### Density and volume per atom for crystals that contain manganese

Listed here are 13 crystals that contain manganese with their density and volume per atom. All values were calculated with MACE-MPA-0 in MACE 0.3.16.

| crystal | density (g/cm³) | volume per atom (Å³) |
|---|---|---|
| Mn2TeSe (P-4m2) | 4.4 | 29.599 |
| MnCoPdPt (Pmm2) | 12.2 | 14.189 |
| Mn3Al4 (Immm) | 4.7 | 13.838 |
| MnCoRh6 (P-6m2) | 11.1 | 13.698 |
| MgMn5Ir2 (Amm2) | 10.5 | 13.496 |
| MnNi4Pd2Pt (Pmmm) | 11.1 | 13.067 |
| Mn2Fe2CoNiPt2 (Pm) | 11.6 | 12.996 |
| V7Mn (I4/mmm) | 6.6 | 12.944 |
| HfMnO3 (R3c) | 7.3 | 12.726 |
| LaMnO3 (R-3) | 6.4 | 12.575 |
| MnFeNi5Pt (Pmmm) | 10.4 | 12.019 |
| MnNi9Pt2 (P4/mmm) | 11.3 | 11.961 |
| VMnB2 (Amm2) | 6.2 | 8.575 |

Sorting the entries by density gives no recognizable pattern in the volume per atom. Dividing the mean atomic mass in u by the volume per atom in Å³ and multiplying by 1.6605 yields the density in g/cm³. For volume per atom, the extremes are Mn2TeSe with 29.599 Å³ and VMnB2 with 8.575 Å³.